Calculated values of distance to the site's neighbours, substitution energy and change in volume per atom are given below for 11 point defects in crystals that contain strontium. All were obtained with PET-OMat-S using UPET.

```
crystal    crystal structure                      defect  mean distance to neighbours (Å)  substitution energy (eV)  change in volume (%)
BaSrTi2O6               Amm2  Zr-doped, cell of 30 atoms                             2.10                      −0.8                 2.436
Sr5TeSe4                I4/m  Sb-doped, cell of 40 atoms                             3.24                       2.9                 1.573
SrTiO3      cubic perovskite  Ta-doped, cell of 40 atoms                             1.98                       0.2                 1.335
SrTi2PbO6               I4mm  Ag-doped, cell of 40 atoms                             2.67                       2.7                 1.286
SrCaF4                P4/mmm  Lu-doped, cell of 24 atoms                             2.28                       1.7                 0.253
Sr3SiO                  Pnma  As-doped, cell of 40 atoms                             3.37                      −1.5                 0.094
Sr2TiNbO6               I4/m   K-doped, cell of 30 atoms                             2.87                       1.5                −0.113
SrHfO3                I4/mcm  Bi-doped, cell of 40 atoms                             2.64                       5.7                −0.312
SrCa3Mg8                P3m1   Y-doped, cell of 36 atoms                             3.67                       0.2                −0.784
Sr5Mg                    R32  La-doped, cell of 24 atoms                             3.94                       0.4                −1.155
SrLiSb                  Pnma  Se-doped, cell of 24 atoms                             3.29                      −0.7                −1.222
```

Where the change in volume per atom is larger, the distance to the site's neighbours is, as a rule, smaller. Against this trend, the distance to the site's neighbours of Sb-doped Sr5TeSe4 (3.24 Å) is larger than that of Lu-doped SrCaF4 (2.28 Å), even though the change in volume per atom of Sb-doped Sr5TeSe4 (1.573 %) is larger than that of Lu-doped SrCaF4 (0.253 %). As-doped Sr3SiO and Bi-doped SrHfO3 also depart from the tendency. Although a larger change in volume per atom is found for As-doped Sr3SiO (0.094 % against −0.312 %), its distance to the site's neighbours is larger, with 3.37 Å against 2.64 Å for Bi-doped SrHfO3. The 4 crystals that contain titanium have a mean change in volume per atom of 1.236 %, the others one of −0.222 %. Only neutral defects are considered, and the energies are stated for exchange of atoms with the pure elements.